### Calculated work function and mean nearest-neighbour distance of films with (110) faces

This entry collects the work function and mean nearest-neighbour distance of 9 films with (110) faces. The values are results of PBEsol calculations performed with VASP.

```
crystal              crystal structure                    film  work function (eV)  mean nearest-neighbour distance (Å)
B4As3P(110)                          –  14 Å, P at the surface                5.11                               2.0211
Co2Pd(110)                      I4/mmm                   7.4 Å                4.92                               2.3876
Ni2AgAu(110)                         –  8 Å, Au at the surface                5.25                               2.5684
Mn2AlAu(110)                      Pmmm                   6.7 Å                4.66                               2.6412
Sc3Ta3AlGa3Ge2(110)                  –  7 Å, Ge at the surface                4.01                               2.7087
In2Pt(110)                antifluorite                  11.3 Å                4.41                               2.7334
GaN(110)                     rock salt                  13.4 Å                4.74                               2.0469
TiNbRu2(110)                   Heusler                   6.6 Å                4.62                               2.6164
TaTe4(110)                      P4/mcc                  18.4 Å                4.07                               2.8456
```

The mean nearest-neighbour distance generally decreases as the work function increases. Where the work function is larger, the mean nearest-neighbour distance is for the most part smaller. Compare Ni2AgAu(110) and GaN(110): the work function is larger for Ni2AgAu(110) (5.25 eV against 4.74 eV), whereas the mean nearest-neighbour distance of Ni2AgAu(110) is larger (2.5684 Å against 2.0469 Å). This does not follow the tendency. Of the crystals in the table, TaTe4(110) has the largest mean nearest-neighbour distance, at 2.8456 Å, and B4As3P(110) the smallest, at 2.0211 Å.